## Crystals of space group Fd-3m compared by lattice parameter a and density

For 6 crystals of space group Fd-3m, the lattice parameter a and density were calculated in VASP at the MS2 level and are listed below.

```json
[
  {"crystal": "MgAl", "a (Å)": 8.4840, "density (g/cm³)": 2.23},
  {"crystal": "Si3As4", "a (Å)": 10.2787, "density (g/cm³)": 4.70},
  {"crystal": "Si3Sb4", "a (Å)": 11.2480, "density (g/cm³)": 5.33},
  {"crystal": "Si3N4", "a (Å)": 7.7243, "density (g/cm³)": 4.04},
  {"crystal": "AuPb4", "a (Å)": 10.7796, "density (g/cm³)": 10.88},
  {"crystal": "Si3P4", "a (Å)": 9.7863, "density (g/cm³)": 2.95}
]
```

As a general tendency, a higher density goes with a larger lattice parameter a in this table. Compare Si3N4 with MgAl. The density of Si3N4 is higher (4.04 g/cm³ against 2.23 g/cm³), yet its lattice parameter a (7.7243 Å) is smaller than that of MgAl (8.4840 Å). Of all entries, Si3Sb4 has the largest lattice parameter a at 11.2480 Å, while Si3N4 has the smallest at 7.7243 Å.